## Shear modulus and minimum optical phonon frequency of crystals that contain oxygen: Calculated Values

Calculated with MACE-MPA-0 in MACE, the shear modulus and minimum optical phonon frequency of 9 crystals that contain oxygen are collected in the table below. Unlike the other columns, the mean atomic mass follows directly from the formula.

```
crystal     structure  shear modulus (GPa)  mean atomic mass (u)  min. optical phonon at Γ (cm⁻¹)
InAgSnO4       Pmc2_1                 19.4                    58                             50.2
Ba2ZnSeO6       Fm-3m                 41.8                    52                            102.5
BaZrNbPbO6       Pmmm                 55.5                    62                            −88.6
Y2AlCoO6        P-6m2                 61.6                    36                             79.3
MgHfO3           Cmce                 71.0                    50                             95.6
ZrAl2O5          Cmcm                 72.4                    28                            −65.9
ZrGeO4           Pmmm                 90.8                    38                             47.1
ZrNbSi2O8         I-4                 99.2                    31                            175.5
SiGeSn2O8        C2/m                115.2                    39                            125.4
```

At 115.2 GPa, the shear modulus of SiGeSn2O8 is the highest in the set, and at 19.4 GPa, that of InAgSnO4 is the lowest. In most pairs, the crystal with the higher shear modulus has the lower mean atomic mass. SiGeSn2O8 and ZrAl2O5 run against this tendency: SiGeSn2O8 has the higher shear modulus (115.2 GPa against 72.4 GPa), yet its mean atomic mass is higher, 39 u against 28 u. With almost equal shear moduli of 71.0 GPa and 72.4 GPa, the crystals MgHfO3 and ZrAl2O5 still differ in mean atomic mass, at 50 u and 28 u.

In the phonon frequency table, a negative entry stands for an imaginary frequency, which means the structure is not stable as given.